**Crystals of three elements and their density of states near the Fermi level and Fermi velocity**

Using SIESTA at the PBEsol level, we obtain the density of states near the Fermi level and Fermi velocity for 16 crystals of three elements. The table below summarizes them. The column of mean atomic masses follows from the formulas and owes nothing to the calculations.

```
crystal            DOS within 0.2 eV of the Fermi level (states/eV per atom)  mean atomic mass (u)  mean Fermi velocity (×10⁵ m/s)
In2SbAs (C222)                                                          0.40                   107                           10.05
AlCu2Ag (Heusler)                                                       0.26                    65                           12.68
ZrWC2 (P-6m2)                                                           0.18                    75                            4.84
TiInCu2 (Heusler)                                                       0.48                    72                            4.50
PdTeSe (P3m1)                                                           0.42                   104                            6.47
CoCuSn2 (P-3m1)                                                         0.67                    90                            5.19
HfCrMo2 (P2/m)                                                          0.85                   106                            4.43
LiZn2Ni (Heusler)                                                       0.37                    49                            8.30
AlCuAg (I4mm)                                                           0.22                    66                           11.07
Nb2PbS (Imm2)                                                           0.71                   106                            2.74
Ta2CuRu (Cmmm)                                                          0.72                   132                            4.79
HfTiN2 (P4/mmm)                                                         0.39                    64                            7.78
Ni2SbAs (P-6m2)                                                         0.54                    79                            5.67
AlCoAg2 (P3m1)                                                          0.66                    75                            3.81
AgSbTe2 (R-3m)                                                          0.25                   121                            6.80
ZnCdTe2 (R-3m)                                                          0.44                   108                            5.52
```

AlCu2Ag shows the highest Fermi velocity in the table (12.68 ×10⁵ m/s), while Nb2PbS shows the lowest (2.74 ×10⁵ m/s). The Fermi velocity and the density of states near the Fermi level largely run against each other: where the Fermi velocity is higher, the density of states near the Fermi level is usually lower. In2SbAs and ZrWC2 depart from the trend. With a Fermi velocity of 10.05 ×10⁵ m/s, In2SbAs exceeds ZrWC2 (4.84 ×10⁵ m/s), yet the density of states near the Fermi level of In2SbAs, 0.40 states/eV per atom, is higher than that of ZrWC2, 0.18 states/eV per atom.